# Computed change in volume per atom, distance to the site's neighbours, substitution energy and density of states near the Fermi level in point defects in crystals that contain yttrium

The table lists 8 point defects in crystals that contain yttrium with their change in volume per atom, distance to the site's neighbours, substitution energy and density of states near the Fermi level, all calculated with r2SCAN in VASP 6.6.1.

```
crystal  crystal structure                      defect  change in volume (%)  mean distance to neighbours (Å)  substitution energy (eV)  DOS within 0.4 eV of the Fermi level (states/eV per atom)
YIn3N4               Pm-3m  Se-doped, cell of 32 atoms                   5.7                            2.620                       1.7                                                        0.0
YAl2Ge2              P-3m1  Bi-doped, cell of 30 atoms                   3.1                            2.785                       1.5                                                        0.3
YRu2Si2             I4/mmm  Al-doped, cell of 25 atoms                   1.0                            2.463                       1.2                                                        0.5
YRh2Si2             I4/mmm  Au-doped, cell of 25 atoms                   0.9                            2.507                       1.9                                                        0.4
Y5Ir3               P4/ncc  La-doped, cell of 32 atoms                   0.7                            3.172                       0.5                                                        0.6
YSe              rock salt   S-doped, cell of 32 atoms                  −0.6                            2.734                      −0.5                                                        0.5
YB2C2               P4/mbm  Sc-doped, cell of 40 atoms                  −1.2                            2.673                       0.6                                                        0.2
Y2H2C                P-3m1   N-doped, cell of 30 atoms                  −1.6                            2.497                      −3.0                                                        0.1
```

The change in volume per atom ranges from −1.6 % for N-doped Y2H2C up to 5.7 % for Se-doped YIn3N4. On the whole, the substitution energy rises with the change in volume per atom: where the change in volume per atom is larger, the substitution energy tends to be higher too. Bi-doped YAl2Ge2 and Au-doped YRh2Si2 go the other way. Although the change in volume per atom of Bi-doped YAl2Ge2 is larger (3.1 % versus 0.9 %), its substitution energy of 1.5 eV is lower than the 1.9 eV found for Au-doped YRh2Si2.

All defects here are neutral. Their energies refer to atoms exchanged with the pure elements.